The table lists the mean nearest-neighbour distance and surface energy of 10 films that contain indium, calculated with PET-MAD-S 1.6 in UPET.

```
crystal	crystal structure	film	mean nearest-neighbour distance (Å)	surface energy (J/m²)
Mg3ZnIn2(010)	P-62m	14.9 Å	2.951	0.64
Ca3In2As4(001)	Pnnm	8.7 Å	2.732	0.89
In3Sb2As(11-20)	P3m1	9.0 Å	2.719	0.46
In3SbP2(010)	Imm2	19.3 Å	2.591	0.72
AlInPt(110)	half-Heusler	4.4 Å	2.522	1.11
YSc2InN4(100)	I4/mmm	7.0 Å	2.262	1.17
Sc2InN3(010)	Immm	6.9 Å	2.233	1.23
Sc4InN5(100)	C2/m	18.4 Å	2.159	3.49
ScInN2(010)	C2/m	6.4 Å	2.121	2.24
ScZnInO4(11-20)	R3m	6.8 Å	1.976	1.22
```

Where the surface energy is higher, the mean nearest-neighbour distance tends to be smaller. The trend fails for Sc4InN5(100) against ScZnInO4(11-20). With the higher surface energy (3.49 J/m² against 1.22 J/m²), Sc4InN5(100) has the larger mean nearest-neighbour distance (2.159 Å against 1.976 Å). The 4 crystals that contain nitrogen average 2.03 J/m² in surface energy, the others 0.84 J/m². Of all entries, Sc4InN5(100) has the highest surface energy, at 3.49 J/m², while In3Sb2As(11-20) has the lowest, at 0.46 J/m².